Results for crystals of the NiAs type: lattice parameter c and Fermi velocity

The table lists the lattice parameter c and Fermi velocity of 15 crystals of the NiAs type, calculated with r2SCAN in VASP.

\begin{tabular}{lrr}
\hline
crystal & c (Å) & mean Fermi velocity (×10⁵ m/s) \\
\hline
TiGe & 6.369 & 3.83 \\
HfSe & 7.427 & 5.33 \\
IrSn & 5.639 & 7.92 \\
AgBi & 5.644 & 8.88 \\
GaP & 6.037 & 7.16 \\
AuSn & 5.580 & 12.04 \\
NaBi & 5.648 & 4.20 \\
CoSb & 5.155 & 5.46 \\
RuSi & 5.931 & 2.37 \\
NbC & 5.381 & 4.48 \\
IrAs & 5.457 & 7.30 \\
NbCu & 4.680 & 3.01 \\
PdBi & 5.756 & 9.12 \\
LaTe & 8.022 & 3.89 \\
MgBi & 6.189 & 7.16 \\
\hline
\end{tabular}

At the upper end of the range of lattice parameter c lies LaTe with 8.022 Å. At the lower end lies NbCu with 4.680 Å. When the crystals are ordered by Fermi velocity, the values of the lattice parameter c show no clear trend. Although the Fermi velocity is almost equal for TiGe and LaTe, at 3.83 ×10⁵ m/s and 3.89 ×10⁵ m/s, the lattice parameter c differs markedly: 6.369 Å for TiGe against 8.022 Å for LaTe.